### Band gaps for a set of crystals of space group Pm

For 11 crystals of space group Pm, we calculated the band gaps with PBE+D3, using VASP, and collect the results in the following table. The geometries entering these calculations come from a prior relaxation with PBE+D3(BJ). The mean atomic mass is given for reference. It depends only on the formula and was not computed.

```
crystal      band gap (eV)  mean atomic mass (u)
GaIn3SeS3            0.699                  73.7
GaIn3S4              0.822                  67.8
Sb2As2Te5Se          0.187                 111.0
Bi3SbS4Br4           1.745                  99.7
BiSb3S4Br4           1.591                  85.2
GaIn3Se4             0.295                  91.3
GaIn3Se2S2           0.540                  79.5
GaIn3Se3S            0.465                  85.4
Bi4Te5Se             0.319                 155.3
Mg2CdHgI8            1.853                 114.7
GeSnSe2S2            0.280                  68.9
```

We find no clear connection between the mean atomic mass and the band gap for these crystals. At the two ends of the range in band gap are Mg2CdHgI8, with 1.853 eV, and Sb2As2Te5Se, with 0.187 eV. The 7 crystals that contain selenium have a mean band gap of 0.398 eV, compared with 1.503 eV for the remaining crystals. Although the mean atomic mass of BiSb3S4Br4 (85.2 u) is close to that of GaIn3Se3S (85.4 u), the two differ clearly in band gap, with 1.591 eV and 0.465 eV. It is common for PBE+D3 to give band gaps that are smaller than the measured ones.